Calculated minimum direct gap, density and lattice parameter a for crystals of space group I4_1/a

This table lists the minimum direct gap, density and lattice parameter a of 16 crystals of space group I4_1/a, calculated with PBEsol in GPAW 26.7.0.

| crystal | minimum direct gap (eV) | density (g/cm³) | a (Å) |
|---|---|---|---|
| Li4PH | 1.58 | 1.16 | 5.31 |
| BaAu2O4 | 1.51 | 9.19 | 6.45 |
| ZnCu2O4 | 0.68 | 6.29 | 5.34 |
| ZnAu2O4 | 1.23 | 10.34 | 5.67 |
| SnSiO4 | 2.15 | 5.97 | 4.69 |
| ZnAg2O4 | 0.93 | 7.18 | 5.57 |
| CaZnF4 | 5.20 | 3.98 | 5.25 |
| HfTiO4 | 3.38 | 7.63 | 4.94 |
| VInO4 | 1.68 | 5.85 | 4.90 |
| KIO4 | 2.21 | 3.67 | 5.77 |
| Au2PbO4 | 0.64 | 11.07 | 6.22 |
| BaMoSe4 | 0.51 | 4.92 | 6.57 |
| KBrO4 | 3.12 | 3.05 | 5.52 |
| NaAlH4 | 4.46 | 1.38 | 4.92 |
| KClO4 | 5.59 | 2.55 | 5.25 |
| SrAu2O4 | 1.56 | 9.21 | 6.20 |

The minimum direct gap and the lattice parameter a broadly move in opposite directions: where the minimum direct gap is larger, the lattice parameter a is usually smaller. CaZnF4 and SnSiO4 run against the tendency: with a minimum direct gap of 5.20 eV against 2.15 eV, CaZnF4 has the larger minimum direct gap, whereas its lattice parameter a, 5.25 Å against 4.69 Å, is larger. The lattice parameter a rises steadily down the group in the series ZnCu2O4 5.34 Å, ZnAg2O4 5.57 Å, ZnAu2O4 5.67 Å.